### The distance to the site's neighbours and substitution energy of germanium-doped crystals

For 13 germanium-doped crystals we have calculated the distance to the site's neighbours and substitution energy with PBE, using VASP, and the results are collected in the following table.

| crystal | crystal structure | defect | mean distance to neighbours (Å) | substitution energy (eV) |
|---|---|---|---|---|
| GaPO4 | I-4 | Ge-doped, cell of 30 atoms | 1.76 | 5.2 |
| Al2GaInN4 | Pm | Ge-doped, cell of 32 atoms | 1.93 | 3.7 |
| Al2SiO5 | Pnma | Ge-doped, cell of 32 atoms | 1.75 | 3.6 |
| AlGa4B3N8 | Pmm2 | Ge-doped, cell of 32 atoms | 1.87 | 2.6 |
| GaAlP2 | P-4m2 | Ge-doped, cell of 32 atoms | 2.42 | 2.1 |
| Al2AsP | P3m1 | Ge-doped, cell of 36 atoms | 2.50 | 1.8 |
| Al7As6P | Imm2 | Ge-doped, cell of 28 atoms | 2.53 | 1.7 |
| GaIn3As2P2 | P-4m2 | Ge-doped, cell of 32 atoms | 2.56 | 1.0 |
| BaRu2As2 | I4/mmm | Ge-doped, cell of 25 atoms | 2.45 | 0.6 |
| Mg2CuAgAs2 | P-4m2 | Ge-doped, cell of 24 atoms | 2.76 | 0.6 |
| Cu4SbAs | P4mm | Ge-doped, +2.25% biaxial strain in the (001) plane, cell of 24 atoms | 2.70 | 0.1 |
| LaCu2Si2 | I4/mmm | Ge-doped, cell of 25 atoms | 2.51 | 0.1 |
| Ni2CuSn | Amm2 | Ge-doped, cell of 32 atoms | 2.61 | 0.0 |

On the whole, crystals with a higher substitution energy tend to have a smaller distance to the site's neighbours, although the trend is not without exceptions. The tendency does not hold for Ge-doped Al7As6P and Ge-doped BaRu2As2. With a higher substitution energy (1.7 eV against 0.6 eV), Ge-doped Al7As6P still has a larger distance to the site's neighbours (2.53 Å against 2.45 Å). A further exception appears when we compare Ge-doped GaIn3As2P2 with Ge-doped LaCu2Si2. Although Ge-doped GaIn3As2P2 has a higher substitution energy than Ge-doped LaCu2Si2, 1.0 eV as opposed to 0.1 eV, its distance to the site's neighbours is larger, at 2.56 Å compared with 2.51 Å. The 6 crystals that contain arsenic have a mean distance to the site's neighbours of 2.58 Å, while the remaining ones average 2.12 Å. The defect energies are for neutral defects, with atoms exchanged with the pure elements.